**Density of states near the Fermi level, substitution energy and change in volume per atom of bismuth-doped crystals that contain sulfur**

For 13 bismuth-doped crystals that contain sulfur, the table gives the density of states near the Fermi level, substitution energy and change in volume per atom as PBE+D3(BJ) calculations in VASP 6.6.1 yield them.

```
crystal     crystal structure                      defect  DOS within 0.4 eV of the Fermi level (states/eV per atom)  substitution energy (eV)  change in volume (%)
TiSnSe2S2                P3m1  Bi-doped, cell of 24 atoms                                                      0.260                     1.362                   1.3
HfTiSn2S8                  Cm  Bi-doped, cell of 24 atoms                                                      0.182                     0.854                   1.7
NbMo3S8                  Pmm2  Bi-doped, cell of 24 atoms                                                      0.390                     5.630                   5.4
ZrMoS4                  P-6m2  Bi-doped, cell of 24 atoms                                                      0.368                     1.741                   1.3
TaS2                 P6_3/mmc  Bi-doped, cell of 24 atoms                                                      0.569                     2.220                   2.2
NbTeS                   P-6m2  Bi-doped, cell of 24 atoms                                                      0.794                     2.496                   4.6
Pt3Te2Se3S               P3m1  Bi-doped, cell of 36 atoms                                                      0.342                     0.345                   1.6
VWS4                    P-6m2  Bi-doped, cell of 24 atoms                                                      0.354                     5.037                   5.7
Sn2Te2SeS                P3m1  Bi-doped, cell of 24 atoms                                                      0.362                     0.054                   2.5
TaMoTeS3                 P3m1  Bi-doped, cell of 24 atoms                                                      0.231                     4.481                   4.6
PtSeS                   P-3m1  Bi-doped, cell of 24 atoms                                                      0.260                     1.156                   3.7
PtTeS                   P-3m1  Bi-doped, cell of 24 atoms                                                      0.427                     0.173                   0.6
NbMoS4                   Pmma  Bi-doped, cell of 24 atoms                                                      0.408                     5.525                   4.4
```

Crystals with a higher substitution energy tend to have a larger change in volume per atom as well. Compare Bi-doped TiSnSe2S2 with Bi-doped Sn2Te2SeS: the substitution energy of Bi-doped TiSnSe2S2, 1.362 eV, exceeds that of Bi-doped Sn2Te2SeS, 0.054 eV, yet the change in volume per atom of Bi-doped TiSnSe2S2, 1.3 %, is smaller than the 2.5 % of Bi-doped Sn2Te2SeS. Another pair runs against the tendency. Although Bi-doped ZrMoS4 shows the higher substitution energy (1.741 eV, compared with 0.854 eV for Bi-doped HfTiSn2S8), its change in volume per atom of 1.3 % is smaller than that of Bi-doped HfTiSn2S8 (1.7 %). The substitution energy ranges from 0.054 eV for Bi-doped Sn2Te2SeS to 5.630 eV for Bi-doped NbMo3S8. The 4 crystals that contain molybdenum have a mean substitution energy of 4.344 eV, the others one of 1.522 eV. Each defect is neutral, and its energy counts atoms as exchanged with the pure elements.